The table lists the Fermi velocity and density of states near the Fermi level of 13 crystals of two elements, calculated at the PBE level with VASP. The crystal structures were relaxed beforehand with LDA. The mean atomic mass is not a computed quantity but follows directly from the chemical formula.

```
crystal   structure  mean atomic mass (u)  mean Fermi velocity (×10⁵ m/s)  DOS within 0.2 eV of the Fermi level (states/eV per atom)
MnFe3          Cmmm                  55.6                           2.960                                                        1.7
NiPd           R-3m                  82.6                           3.032                                                        1.5
TiMo           Cmme                  71.9                           3.036                                                        1.4
TiCu         P4/mmm                  55.7                           4.221                                                        1.1
MnFe3        P4/mmm                  55.6                           2.554                                                        1.0
AlW3          Fm-3m                 144.6                           4.867                                                        0.8
Ti2Ag        I4/mmm                  67.9                           3.327                                                        0.7
MnS       rock salt                  43.5                           5.894                                                        0.7
BaSi2        P6/mmm                  64.5                           5.699                                                        0.5
WN          WC type                  98.9                           7.440                                                        0.5
Al3Co    Cu3Au type                  35.0                           5.573                                                        0.4
NbN        wurtzite                  53.5                           3.442                                                        0.3
Ag3Hg    Cu3Au type                 131.1                          13.430                                                        0.2
```

With some exceptions, the crystals with a higher density of states near the Fermi level show a lower Fermi velocity. One departure from the trend concerns MnS and NbN: the density of states near the Fermi level of MnS is higher (0.7 states/eV per atom versus 0.3 states/eV per atom), yet its Fermi velocity (5.894 ×10⁵ m/s) is higher than that of NbN (3.442 ×10⁵ m/s). Among the crystals considered, Ag3Hg has the highest Fermi velocity (13.430 ×10⁵ m/s), while MnFe3 (P4/mmm) has the lowest (2.554 ×10⁵ m/s).